This page collects the electron mean free path at 300 K, shear modulus, phonon-limited resistivity at 300 K and electron–phonon coupling constant of 11 crystals of space group Fmmm, as calculated with PBEsol in the unnamed plane-wave code.

```
crystal,electron mean free path at 300 K (nm),shear modulus (GPa),resistivity from phonons at 300 K (μΩ cm),electron–phonon coupling λ
W2MoSi6,40.7,197.55,12.42,0.1
TaW2Si6,12.9,173.56,16.52,0.2
NbW2Si6,12.6,170.80,17.02,0.2
VW2Si6,11.7,173.55,18.29,0.2
HfTaSi,5.4,123.00,27.85,0.4
TaNbSi,5.0,111.89,38.98,0.3
NbMoSi,3.0,111.38,39.99,0.7
TiMoSi,2.8,117.48,47.29,0.5
HfMoSi,3.1,112.19,49.03,0.6
ZrMoSi,3.2,107.51,49.11,0.5
TaMoSi,2.4,114.74,53.40,0.8
```

The shear modulus is highest for W2MoSi6 and lowest for ZrMoSi, at 197.55 GPa and 107.51 GPa respectively. Broadly speaking, crystals whose shear modulus is higher mostly have a lower phonon-limited resistivity at 300 K.

This does not hold for TaMoSi and NbMoSi. The shear modulus of TaMoSi is higher (114.74 GPa against 111.38 GPa), but its phonon-limited resistivity at 300 K of 53.40 μΩ cm is higher than the 39.99 μΩ cm of NbMoSi. Averaged over the 4 entries that contain tungsten, the shear modulus comes to 178.87 GPa, against 114.03 GPa for the remaining crystals. The series VW2Si6 173.55 GPa, NbW2Si6 170.80 GPa, TaW2Si6 173.56 GPa changes a single element down a group, but the shear modulus does not move in one direction along it.